This table covers 11 crystals that contain ruthenium. The columns give formation energy, density and mean nearest-neighbour distance, calculated with LDA using VASP. The mean atomic mass comes directly from the formula, not from the calculations.

```
crystal            structure  mean atomic mass (u)  formation energy (eV/atom)  density (g/cm³)  mean nearest-neighbour distance (Å)
Ta2NiRuSi2              R-3m                    96                      -0.129           10.027                               2.4658
RuMo7                  Im-3m                    97                       0.074           10.786                               2.6831
SrRuO3      cubic perovskite                    47                      -2.188            6.766                               2.0968
TiRu2WN2                P4mm                    77                      -0.070           11.098                               1.9930
Ni3RuSi3Ge                R3                    54                      -0.516            7.725                               2.3644
Ru5Mo3                   R32                    99                       0.146           11.676                               2.4763
TiRuO3                   R3c                    39                      -2.422            6.696                               1.9536
IrRuO4                I4_1md                    60                      -1.336            9.648                               1.9334
RuSi                P6_3/mmc                    65                       0.033            6.521                               2.3178
Co2RuSi6               P-3m1                    43                      -0.514            5.479                               2.2777
KAlRu2O6                Imm2                    36                      -1.791            5.824                               1.9018
```

On the whole, the mean atomic mass follows the density upward. SrRuO3 and RuSi go against the tendency. The density is higher for SrRuO3, at 6.766 g/cm³ against 6.521 g/cm³. Its mean atomic mass is still lower, at 47 u against 65 u.

The lower density of RuSi compared with SrRuO3 comes from volume. The volume per atom is 16.4 Å³ for RuSi and 11.6 Å³ for SrRuO3. This more than makes up for the heavier atoms of RuSi. Of all entries, Ru5Mo3 has the highest density (11.676 g/cm³). Co2RuSi6 has the lowest (5.479 g/cm³). Whether all of these crystals can be made is not shown by the calculations. Some exist only on paper.